### Table of band gaps for crystals that contain nitrogen

We calculated the band gaps of 8 crystals that contain nitrogen. The method was PBEsol, and the program was FLEUR. The results are in the table. The mean atomic mass in the table followed directly from each formula.

<table>
<tr><th>crystal</th><th>structure</th><th>mean atomic mass (u)</th><th>band gap (eV)</th></tr>
<tr><td>WN</td><td>WC type</td><td>98.9</td><td>0.000</td></tr>
<tr><td>Sc3Al2N5</td><td>Immm</td><td>25.9</td><td>0.512</td></tr>
<tr><td>Ta2NbN3</td><td>Imm2</td><td>82.8</td><td>0.000</td></tr>
<tr><td>Sc3InN4</td><td>Pm-3m</td><td>38.2</td><td>0.369</td></tr>
<tr><td>ScIn3N4</td><td>P3m1</td><td>55.7</td><td>0.587</td></tr>
<tr><td>HfWN2</td><td>C2/m</td><td>97.6</td><td>0.000</td></tr>
<tr><td>Sc2AlInN4</td><td>R3m</td><td>36.0</td><td>0.906</td></tr>
<tr><td>Sc2AlInN4</td><td>Imma</td><td>36.0</td><td>0.639</td></tr>
</table>

We saw a tendency in the table. Where the mean atomic mass was higher, the band gap was mostly smaller. An exception appeared with Sc2AlInN4 (R3m). Its mean atomic mass of 36.0 u exceeded the 25.9 u of Sc3Al2N5. Its band gap of 0.906 eV was nonetheless larger than that of Sc3Al2N5, which was 0.512 eV. The 5 crystals that contain scandium had a mean band gap of 0.603 eV. The others averaged 0.000 eV. PBEsol tends to give band gaps that are smaller than measured.